### Bulk modulus and transverse speed of sound of crystals that contain palladium

Calculated bulk modulus and transverse speed of sound of 9 crystals that contain palladium are given below. Method: PBEsol. Program: VASP 6.6.1.

| crystal | structure | bulk modulus (GPa) | transverse speed of sound (km/s) |
|---|---|---|---|
| Cs2PdPt2S4 | C2/m | 23.83 | 1.261 |
| AgPd2Sn | P4/mmm | 152.62 | 1.898 |
| BaPdAs | P-6m2 | 68.07 | 1.944 |
| YPdSn | half-Heusler | 92.64 | 1.977 |
| HfPdPb | half-Heusler | 126.46 | 2.052 |
| ScInPd2 | Heusler | 136.58 | 2.158 |
| FePd3 | P4/mmm | 198.29 | 2.633 |
| AlPd | CsCl type | 171.59 | 2.683 |
| TiPdGe | half-Heusler | 149.58 | 2.719 |

- Crystals with a higher transverse speed of sound mostly have a higher bulk modulus as well.
- Compare HfPdPb and AgPd2Sn: transverse speed of sound 2.052 km/s against 1.898 km/s, bulk modulus 126.46 GPa against 152.62 GPa. Here the higher transverse speed of sound comes with a bulk modulus that is lower.
- The same departure occurs for TiPdGe relative to FePd3: with transverse speed of sound at 2.719 km/s against 2.633 km/s, the bulk modulus of TiPdGe is lower, at 149.58 GPa against 198.29 GPa.
- The bulk modulus of FePd3, 198.29 GPa, is the highest in the table. That of Cs2PdPt2S4, 23.83 GPa, is the lowest.